Below are electron affinity, surface energy and band gap of 13 films with (110) faces. All values come from PBEsol calculations run in VASP.

| crystal | crystal structure | film | electron affinity (eV) | surface energy (J/m²) | band gap (eV) |
|---|---|---|---|---|---|
| CsCl(110) | rock salt | 12.2 Å | 1.25 | 0.203 | 4.26 |
| CsBr(110) | CsCl type | 18.0 Å | 1.25 | 0.152 | 3.98 |
| Cs3I2Br(110) | P4/mmm | 6.3 Å | 1.44 | 0.128 | 3.69 |
| LaTaO4(110) | Cmc2_1 | 3.8 Å | 1.74 | 0.758 | 4.27 |
| YbH2(110) | Pnma | 8.9 Å | 1.95 | 0.991 | 2.88 |
| Ca3CdO4(110) | P4/mmm | 9.5 Å | 2.29 | 0.688 | 1.90 |
| Mg4ZnO5(110) | I4/mmm | 8.5 Å | 2.29 | 0.956 | 2.56 |
| HfO2(110) | I4_1/amd | 5.6 Å | 2.85 | 1.663 | 3.89 |
| CuI(110) | zinc blende | 10.5 Å | 3.12 | 0.161 | 1.56 |
| AlN(110) | rock salt | 21.5 Å | 3.35 | 3.420 | 1.23 |
| GaInP2(110) | Pmn2_1 | 7.1 Å | 3.46 | 0.991 | 0.99 |
| InCuSe2(110) | I-42d | 6.1 Å | 4.54 | 0.391 | 0.63 |
| TiSiO4(110) | Imm2 | 14.6 Å | 5.47 | 1.289 | 0.82 |

The band gap spans 0.63 eV (InCuSe2(110)) to 4.27 eV (LaTaO4(110)). In most cases a larger band gap comes with a smaller electron affinity. The comparison between LaTaO4(110) and CsBr(110) breaks the pattern. The band gap is 4.27 eV for LaTaO4(110) and 3.98 eV for CsBr(110), but the electron affinity of LaTaO4(110), 1.74 eV, is larger than the 1.25 eV found for CsBr(110). Of the entries, 3 contain caesium. Their band gap averages 3.98 eV, that of the others 2.07 eV.